**Crystals that contain oxygen: maximum atomic spin moments**

The following table gives the maximum atomic spin moments of 14 crystals that contain oxygen. The values are results of r2SCAN calculations carried out in VASP 6.6.1. The structures used here come from an earlier relaxation carried out with PBE+U. The mean atomic mass is not a calculated result. It follows directly from the chemical formula.

| crystal | structure | mean atomic mass (u) | max. spin moment of an atom (μB) |
|---|---|---|---|
| Co2Te2O9 | Fdd2 | 40 | 0.8 |
| Li2Ti2MnO7 | P2_1/m | 23 | 2.8 |
| Fe2ReO6 | P4_2/mnm | 44 | 4.0 |
| KBa3V4O12 | Pmmm | 42 | 1.2 |
| Li4Co3WO8 | R-3m | 32 | 2.6 |
| Li4Ni3WO8 | R-3m | 32 | 1.6 |
| Ca7MnRh2O12 | R32 | 33 | 4.1 |
| Sr3CaFe4O8 | Pmmm | 41 | 3.6 |
| Cr3CoAg4O8 | C2/m | 48 | 2.9 |
| In2NiO4 | C2 | 50 | 1.6 |
| Ba3Mn2CrO9 | R3m | 48 | 2.8 |
| MnNiPO5 | C2/c | 28 | 3.8 |
| BaCr2Sb2O7 | C2 | 50 | 2.7 |
| Ta3V4ReO20 | Pm | 45 | 1.2 |

Between mean atomic mass and maximum atomic spin moment the table reveals no consistent trend.